### Band gaps for a set of crystals of three elements

Below are 16 crystals of three elements with their band gaps. The values come from HSE06@PBE calculations run in GPAW. The structures come from an earlier relaxation with r2SCAN. No calculation lies behind the mean atomic mass. It follows directly from the formula.

```
crystal	band gap (eV)	mean atomic mass (u)
PtSnSe (P2_13)	0.756	131
In2CdTe4 (P1)	1.086	122
TlBiS2 (R-3m)	0.881	119
KPbBr3 (Pnma)	4.128	97
ZnCdSe2 (R3m)	1.516	84
In2CdS4 (Ama2)	1.969	67
KNaTe (Pnma)	2.764	63
KTaO3 (Cmcm)	5.888	54
RbIO3 (R3m)	3.843	52
Zr2HfO6 (I4/mmm)	5.413	51
Ge2SnO6 (C2/c)	4.194	40
Al2AsP (P3m1)	2.022	40
SrSO3 (P2_1/m)	5.967	34
Si5SnN8 (Pm)	4.506	27
Mg3ZnO4 (P4/mmm)	4.586	25
K3SiH7 (P4/mbm)	4.054	14
```

SrSO3 has the largest band gap in the table, 5.967 eV. The smallest band gap belongs to PtSnSe, at 0.756 eV. Where the band gap is larger, the mean atomic mass is mostly lower. Not every crystal fits. KTaO3 has the larger band gap (5.888 eV, against 4.054 eV for K3SiH7) but the higher mean atomic mass (54 u, against 14 u). Splitting the table helps here. The 6 crystals that contain oxygen have a mean band gap of 4.982 eV, the others one of 2.368 eV.